Listed below are 10 crystals of space group P-6m2 that contain oxygen together with their maximum zone-centre phonon frequency without LO shift, formation energy and volume per atom. All values were obtained from SevenNet-l3i5+D3(BJ) calculations performed in SevenNet.

```
crystal    max. phonon at Γ, no LO shift (cm⁻¹)  formation energy (eV/atom)  volume per atom (Å³)
SnSiO4                                  1169.61                     -1.9718                  22.7
YSc2AlO6                                 800.67                     -3.2729                  12.4
TiSiO4                                  1143.34                     -2.8466                  20.8
Sc2AlBiO6                                838.76                     -2.6053                  12.9
Sc2AlInO6                                763.59                     -2.8786                  11.8
Ga2InCuO4                                704.61                     -1.3935                  12.0
AlGaIn2O6                                691.69                     -2.0730                  11.4
GaInCu2O4                                710.82                     -1.2012                  12.5
KCdCClO3                                1380.88                     -1.5565                  16.6
KCdHCO3                                 1429.20                     -1.2234                  13.6
```

Of the crystals listed, SnSiO4 has the largest volume per atom (22.7 Å³) and AlGaIn2O6 the smallest (11.4 Å³). As a tendency, the volume per atom is larger for crystals whose maximum zone-centre phonon frequency without LO shift is higher. KCdHCO3 and SnSiO4 run against the tendency: with a maximum zone-centre phonon frequency without LO shift of 1429.20 cm⁻¹ against 1169.61 cm⁻¹, KCdHCO3 has the higher maximum zone-centre phonon frequency without LO shift, whereas its volume per atom, 13.6 Å³ against 22.7 Å³, is smaller. Averaged over the 4 crystals that contain indium, the volume per atom is 11.9 Å³, while the remaining crystals average 16.5 Å³.